Single layers compared by mean nearest-neighbour distance and maximum atomic spin moment

The mean nearest-neighbour distance and maximum atomic spin moment listed here for 9 single layers are calculated values (r2SCAN+D3(BJ), the unnamed code).

| crystal | mean nearest-neighbour distance (Å) | max. spin moment of an atom (μB) |
|---|---|---|
| VBiTe3 | 2.874 | 2.224 |
| ZrHfV2Se8 | 2.565 | 1.439 |
| CuCl2 | 2.278 | 0.579 |
| VSnS4 | 2.434 | 1.062 |
| NaTiWO4 | 2.060 | 0.372 |
| VMoO5 | 1.706 | 0.629 |
| LaNdTe6 | 3.168 | 3.141 |
| Nb3ReSe8 | 2.562 | 0.652 |
| LaNdSe6 | 2.889 | 3.048 |

Sorting by maximum atomic spin moment roughly sorts by mean nearest-neighbour distance as well, with larger mean nearest-neighbour distances mostly among crystals of larger maximum atomic spin moment. An exception: VSnS4 has a larger maximum atomic spin moment than Nb3ReSe8 (1.062 μB against 0.652 μB), yet its mean nearest-neighbour distance is smaller (2.434 Å against 2.562 Å). The maximum atomic spin moment ranges from 0.372 μB for NaTiWO4 to 3.141 μB for LaNdTe6.